**Table of crystals that contain nickel with computed net spin moment per atom, formation energy and band gap on the k-point mesh**

Here we have 14 crystals that contain nickel. Their net spin moment per atom, formation energy and band gap on the k-point mesh were computed with PBE+U, using VASP. A gap below 0.1 eV counts as zero. The mean atomic mass column is not a result of the calculations but follows from the formula.

```json
[
  {"crystal": "NiP2F12", "structure": "I-42d", "mean atomic mass (u)": 23.2, "net moment per atom (μB)": 0.13, "formation energy (eV/atom)": -2.75, "gap on the k-point mesh (eV)": 4.4},
  {"crystal": "LiAlNi3O5", "structure": "C2/m", "mean atomic mass (u)": 29.0, "net moment per atom (μB)": 0.00, "formation energy (eV/atom)": -1.96, "gap on the k-point mesh (eV)": 3.4},
  {"crystal": "LiNiGe2O6", "structure": "C222", "mean atomic mass (u)": 30.7, "net moment per atom (μB)": 0.00, "formation energy (eV/atom)": -1.79, "gap on the k-point mesh (eV)": 1.7},
  {"crystal": "FeNiAgF6", "structure": "P4_2nm", "mean atomic mass (u)": 37.4, "net moment per atom (μB)": 0.33, "formation energy (eV/atom)": -2.20, "gap on the k-point mesh (eV)": 1.6},
  {"crystal": "SrV3NiO8", "structure": "R-3m", "mean atomic mass (u)": 32.9, "net moment per atom (μB)": 0.39, "formation energy (eV/atom)": -2.41, "gap on the k-point mesh (eV)": 1.4},
  {"crystal": "CaAl3NiO7", "structure": "Cmme", "mean atomic mass (u)": 24.3, "net moment per atom (μB)": 0.00, "formation energy (eV/atom)": -2.72, "gap on the k-point mesh (eV)": 1.3},
  {"crystal": "CaCr3NiO8", "structure": "R-3m", "mean atomic mass (u)": 29.4, "net moment per atom (μB)": 0.61, "formation energy (eV/atom)": -2.09, "gap on the k-point mesh (eV)": 0.7},
  {"crystal": "MnFe2NiO6", "structure": "P-1", "mean atomic mass (u)": 32.1, "net moment per atom (μB)": 0.10, "formation energy (eV/atom)": -1.51, "gap on the k-point mesh (eV)": 0.5},
  {"crystal": "AlNiCuF6", "structure": "P321", "mean atomic mass (u)": 29.2, "net moment per atom (μB)": 0.22, "formation energy (eV/atom)": -2.69, "gap on the k-point mesh (eV)": 0.4},
  {"crystal": "Mn5Ni3O12", "structure": "Im-3", "mean atomic mass (u)": 32.1, "net moment per atom (μB)": 0.05, "formation energy (eV/atom)": -1.57, "gap on the k-point mesh (eV)": 0.2},
  {"crystal": "EuNi5Ru4Si4", "structure": "I4/mcm", "mean atomic mass (u)": 68.7, "net moment per atom (μB)": 0.49, "formation energy (eV/atom)": -0.37, "gap on the k-point mesh (eV)": 0.0},
  {"crystal": "NiWBiO6", "structure": "C2/m", "mean atomic mass (u)": 60.8, "net moment per atom (μB)": 0.18, "formation energy (eV/atom)": -1.64, "gap on the k-point mesh (eV)": 0.0},
  {"crystal": "NiTeO3F", "structure": "P2_1/c", "mean atomic mass (u)": 42.2, "net moment per atom (μB)": 0.00, "formation energy (eV/atom)": -1.56, "gap on the k-point mesh (eV)": 0.0},
  {"crystal": "EuNi4P2", "structure": "P4_2/mnm", "mean atomic mass (u)": 64.1, "net moment per atom (μB)": 1.00, "formation energy (eV/atom)": -0.63, "gap on the k-point mesh (eV)": 0.0}
]
```

For most of these crystals, a larger band gap on the k-point mesh goes along with a lower mean atomic mass. Look at FeNiAgF6 and AlNiCuF6 to see that the rule is not strict: FeNiAgF6 has a larger band gap on the k-point mesh (1.6 eV against 0.4 eV), but a higher mean atomic mass (37.4 u against 29.2 u). Whether all of these crystals can be made is not something these calculations show. A few of them exist only on paper.